This table collects calculated change in volume per atom, substitution energy and distance to the site's neighbours for 6 point defects in crystals that contain silver. The method throughout is PBEsol, and the program is CP2K.

```json
[
  {"crystal": "VAg3Te4", "crystal structure": "P-43m", "defect": "Se-doped, cell of 32 atoms", "change in volume (%)": -1.006, "substitution energy (eV)": -0.4, "mean distance to neighbours (Å)": 2.5264},
  {"crystal": "Ag", "crystal structure": "fcc", "defect": "Au-doped, cell of 27 atoms", "change in volume (%)": -0.008, "substitution energy (eV)": -0.2, "mean distance to neighbours (Å)": 2.8738},
  {"crystal": "InAgSe2", "crystal structure": "I-42d", "defect": "Ga-doped, cell of 40 atoms", "change in volume (%)": -1.138, "substitution energy (eV)": -0.1, "mean distance to neighbours (Å)": 2.4581},
  {"crystal": "AgSnSe2", "crystal structure": "R-3m", "defect": "Ga-doped, cell of 28 atoms", "change in volume (%)": -1.898, "substitution energy (eV)": 0.1, "mean distance to neighbours (Å)": 2.7327},
  {"crystal": "ScZrAgSe4", "crystal structure": "Imma", "defect": "Lu-doped, cell of 28 atoms", "change in volume (%)": 0.937, "substitution energy (eV)": -0.2, "mean distance to neighbours (Å)": 2.7822},
  {"crystal": "CdAg2SnSe2S2", "crystal structure": "Fmm2", "defect": "O-doped, cell of 32 atoms", "change in volume (%)": -2.452, "substitution energy (eV)": -0.4, "mean distance to neighbours (Å)": 2.2518}
]
```

- The distance to the site's neighbours ranges from 2.2518 Å for O-doped CdAg2SnSe2S2 to 2.8738 Å for Au-doped Ag.
- Broadly, the distance to the site's neighbours follows the change in volume per atom: a larger change in volume per atom mostly goes with a larger distance to the site's neighbours.
- Compare Se-doped VAg3Te4 with Ga-doped AgSnSe2: the change in volume per atom of Se-doped VAg3Te4 is larger (-1.006 % against -1.898 %), while its distance to the site's neighbours is smaller (2.5264 Å against 2.7327 Å). This runs against the tendency.